## Computed formation energy and maximum atomic spin moment of selected crystals of space group Pm

This table collects calculated formation energy and maximum atomic spin moment for 15 crystals of space group Pm. The calculations were carried out in VASP with PBE+D3(BJ). The mean atomic mass in the table is not a calculated result, as it follows directly from the chemical formula.

```
crystal     mean atomic mass (u)  formation energy (eV/atom)  max. spin moment of an atom (μB)
NbVS4                      45.35                      -1.063                             0.844
VAlSe2S2                   50.00                      -0.749                             0.319
Ti2Br3Cl3                  55.22                      -1.576                             0.131
ZrVAs2Cl2                  60.49                      -0.739                             0.998
Ti2IBr2Cl3                 61.10                      -1.514                             0.127
TiVSe3S                    61.30                      -0.960                             0.899
VMoTeS3                    61.78                      -0.795                             0.279
Ti2I2BrCl3                 66.97                      -1.451                             0.067
Zr3VSe6S2                  71.88                      -1.204                             1.234
Ti2I3Cl3                   72.85                      -1.395                             0.119
VBiP2Br2                   80.28                      -0.254                             0.306
ZrV3Te2Se6                 81.09                      -0.722                             1.252
ScVAs3I3                   87.67                      -0.491                             2.019
Ti2I3Br3                   89.52                      -1.272                             0.133
ZrVTe2Se2                  92.55                      -0.768                             1.338
```

Crystals whose formation energy is higher mostly turn out to have a larger maximum atomic spin moment as well. VBiP2Br2 and Zr3VSe6S2 are a case where the tendency fails, since VBiP2Br2 has the higher formation energy (-0.254 eV/atom compared with -1.204 eV/atom) but a maximum atomic spin moment that is smaller (0.306 μB compared with 1.234 μB).